**Crystals that contain aluminium: elastic constant C12, elastic constant C13 and elastic constant C33**

The table below lists the elastic constant C12, elastic constant C13 and elastic constant C33 of 18 crystals that contain aluminium, as calculated with PET-OMat-S+D3(BJ) in UPET.

| crystal | structure | C12 (GPa) | C13 (GPa) | C33 (GPa) |
|---|---|---|---|---|
| ScAlCl6 | R3 | 21.29 | 4 | 23 |
| Al6Ga2Te2Se3S3 | P3m1 | 21.11 | 10 | 38 |
| Al2In2Se3S | P3m1 | 25.80 | 14 | 43 |
| Al5BiSb4 | R3m | 33.87 | 28 | 100 |
| AlGa4As3P2 | R3m | 44.93 | 36 | 148 |
| Al4GaAs5 | R3m | 45.79 | 37 | 142 |
| Al4GaAs4P | R3m | 46.95 | 38 | 147 |
| Al2AsP | P3m1 | 58.02 | 39 | 164 |
| Al2GaIn3P6 | P3m1 | 47.84 | 40 | 148 |
| Al2Ga2InP5 | R3m | 49.64 | 41 | 162 |
| Al4GaInP6 | P3m1 | 52.93 | 44 | 163 |
| Al2InP3 | P3m1 | 53.07 | 44 | 155 |
| Al4AsP3 | R3m | 54.06 | 45 | 164 |
| ScAlIn2N4 | R3m | 131.76 | 89 | 397 |
| YAlN2 | P4/mmm | 67.78 | 93 | 365 |
| NbAlO4 | I-4m2 | 118.58 | 115 | 209 |
| VAl3O6 | R3 | 170.71 | 127 | 375 |
| Al6MoO12 | R-3 | 137.44 | 162 | 341 |

For most entries, a higher elastic constant C33 is accompanied by a higher elastic constant C12. This does not hold for AlGa4As3P2 and Al4GaAs4P. The elastic constant C33 of AlGa4As3P2 is higher (148 GPa against 147 GPa), but its elastic constant C12 is lower (44.93 GPa against 46.95 GPa). The lowest elastic constant C12 is obtained for Al6Ga2Te2Se3S3, with 21.11 GPa, and the highest for VAl3O6, with 170.71 GPa. Whether each of these crystals can actually be made is not established by such calculations. Some are known only on paper.